In the table below are the mean nearest-neighbour distance, formation energy and density of 9 crystals that contain sulfur. These values were not taken from elsewhere but calculated by us with PET-OMat-S in UPET 0.3.1. The mean atomic mass in the table is not a result of the calculations but follows directly from the formula.

| crystal | structure | mean nearest-neighbour distance (Å) | mean atomic mass (u) | formation energy (eV/atom) | density (g/cm³) |
|---|---|---|---|---|---|
| Pb4Te3S | Pm-3m | 3.226 | 155.5 | −0.40 | 7.689 |
| MgS3 | Pmm2 | 2.413 | 30.1 | −0.40 | 2.629 |
| Ti2Pb3S7 | I4/mmm | 2.552 | 78.5 | −0.74 | 5.696 |
| InTlAg2S4 | I-4 | 2.536 | 82.9 | −0.30 | 5.328 |
| Ni3S2 | R32 | 2.246 | 48.0 | −0.36 | 5.973 |
| Cu5SeS4 | R3m | 2.257 | 52.5 | −0.17 | 4.790 |
| Cd6Te3Se2S | P31m | 2.687 | 103.9 | −0.52 | 5.333 |
| ZnCo2S4 | spinel | 2.277 | 44.5 | −0.52 | 4.631 |
| LiSbS2 | P2_1/m | 2.533 | 48.2 | −0.66 | 3.694 |

Of all the entries, Pb4Te3S shows the highest density, namely 7.689 g/cm³, and MgS3 the lowest, namely 2.629 g/cm³. There is a general tendency for the mean atomic mass to be higher where the density is higher, even if not every crystal follows it. Against this trend, Ni3S2 combines a higher density than InTlAg2S4 (5.973 g/cm³ versus 5.328 g/cm³) with a mean atomic mass that is lower (48.0 u versus 82.9 u). In spite of its heavier atoms, InTlAg2S4 is less dense than Ni3S2, and this is explained by the larger volume per atom of InTlAg2S4: 25.84 Å³, while that of Ni3S2 is 13.36 Å³. Because density equals mean atomic mass over volume per atom, this is sufficient to reverse the order set by the masses.